This table gives the elastic constant C13, elastic constant C33 and lattice parameter a of 9 crystals with the wurtzite structure. The figures were calculated, using Stillinger-Weber within LAMMPS.

```
crystal  C13 (GPa)  C33 (GPa)  a (Å)
GaN         123.98      369.5  3.191
CdS          30.01      123.2  4.126
ZnS          63.22      111.7  3.823
HgS          49.01      107.7  4.142
ZnSe         42.39      103.1  4.009
CdSe         29.65      101.3  4.278
HgSe         36.44       82.0  4.302
ZnTe         35.94       81.8  4.314
HgTe         30.61       65.7  4.568
```

There is a tendency, rather than a strict rule, for a higher elastic constant C33 to accompany a smaller lattice parameter a. One case running against this is CdS, whose elastic constant C33 (123.2 GPa) exceeds that of ZnS (111.7 GPa) while its lattice parameter a (4.126 Å) is larger than that of ZnS (3.823 Å). The series ZnS 3.823 Å, CdS 4.126 Å, HgS 4.142 Å replaces one element by the next one down its group, and the lattice parameter a grows each time.